### Films that contain sulfur: electron affinity and minimum direct gap

Calculated values (PBE, SIESTA 5.4.2) of the electron affinity and minimum direct gap are listed for 8 films that contain sulfur. Before these calculations, the structures had been relaxed with r2SCAN.

```json
[
  {"crystal": "Cs2S3(100)", "crystal structure": "Cmc2_1", "film": "7.6 Å", "electron affinity (eV)": 2.0, "minimum direct gap (eV)": 1.81},
  {"crystal": "BiS2(001)", "crystal structure": "C2/m", "film": "4.4 Å", "electron affinity (eV)": 4.0, "minimum direct gap (eV)": 1.59},
  {"crystal": "InCuSeS(010)", "crystal structure": "Cc", "film": "11.9 Å", "electron affinity (eV)": 4.2, "minimum direct gap (eV)": 0.71},
  {"crystal": "BaTeS2(100)", "crystal structure": "P-42_1m", "film": "7.2 Å", "electron affinity (eV)": 4.0, "minimum direct gap (eV)": 1.54},
  {"crystal": "Cd2HgSeS2(010)", "crystal structure": "Cm", "film": "6.2 Å", "electron affinity (eV)": 4.1, "minimum direct gap (eV)": 1.61},
  {"crystal": "BaSnS2(010)", "crystal structure": "P2_1/c", "film": "18.7 Å", "electron affinity (eV)": 1.7, "minimum direct gap (eV)": 1.98},
  {"crystal": "NaLuS2(11-20)", "crystal structure": "R-3m", "film": "7.7 Å", "electron affinity (eV)": 2.3, "minimum direct gap (eV)": 2.53},
  {"crystal": "ZnCdSeS(11-20)", "crystal structure": "R3m", "film": "8.0 Å", "electron affinity (eV)": 3.9, "minimum direct gap (eV)": 1.94}
]
```

Minimum direct gap and electron affinity mostly run opposite: a larger minimum direct gap usually means a smaller electron affinity. Counterexample: Cd2HgSeS2(010) and BaTeS2(100). Minimum direct gap: 1.61 eV and 1.54 eV. Electron affinity: 4.1 eV and 4.0 eV. So Cd2HgSeS2(010) has the larger minimum direct gap and yet the larger electron affinity. For the 3 crystals that contain selenium, the minimum direct gap averages 1.42 eV. For the remaining crystals it averages 1.89 eV.